Using Quantum ESPRESSO at the AM05 level, we computed the Fermi velocities of 10 crystals of three elements. The table collects these results. Keep in mind that the geometries come from a PBEsol relaxation carried out beforehand. The mean atomic mass in the table is not a result of the calculations. It follows from the formula alone.

```
crystal  structure  mean atomic mass (u)  mean Fermi velocity (×10⁵ m/s)
AlRhIr        Pmmm                   107                           3.982
Cu2AgIr      I-4m2                   107                           2.632
TaWN2        P-6m2                    98                           5.841
NiRhRu2       Pmmm                    91                           3.283
CrFeTe2      P-3m1                    91                           3.685
Cu2AgSn    Heusler                    88                          12.048
TiCrSb2      P-3m1                    86                           2.267
WMoN2        P-3m1                    77                           7.447
TiMoN2       P-3m1                    43                           3.726
MgCoO2      P4/mmm                    29                           2.684
```

For these crystals, the Fermi velocity and the mean atomic mass appear to vary independently of each other.